This table lists outward shift of the neighbours, maximum atomic spin moment and defect formation energy for 7 point defects in crystals that contain chlorine. All values were calculated with rVV10 in the unnamed code.

| crystal | crystal structure | defect | mean outward shift of neighbours (Å) | max. spin moment of an atom (μB) | defect formation energy (eV) |
|---|---|---|---|---|---|
| Mg2FeBr5Cl | P3m1 | Mg vacancy (next to 6 Br), cell of 35 atoms | 0.040 | 3.530 | 5.7 |
| CoCl2 | C2/m | Co vacancy, cell of 35 atoms | 0.105 | 2.507 | 1.3 |
| MoCl3 | C2/m | Mo vacancy, cell of 31 atoms | 0.018 | 1.354 | -2.4 |
| Ag2ReCl6 | R-3 | Re vacancy, cell of 35 atoms | 0.355 | 1.103 | 2.0 |
| ZrI2Cl2 | P2/c | I vacancy, cell of 29 atoms | 0.649 | 0.314 | 2.6 |
| PaCl5 | C2/c | Cl vacancy (site 1 of 3), cell of 35 atoms | 0.310 | 0.208 | 0.1 |
| MgCl2 | CdI2 type | Cl vacancy, +1% biaxial strain in the (0001) plane, cell of 71 atoms | -0.040 | 0.042 | 1.6 |

The maximum atomic spin moment ranges from 0.042 μB for the Cl vacancy in MgCl2 to 3.530 μB for the Mg vacancy in Mg2FeBr5Cl. Knowing the defect formation energy of a crystal here says little about its maximum atomic spin moment. All defects are neutral. Their energies refer to atoms exchanged with the pure elements.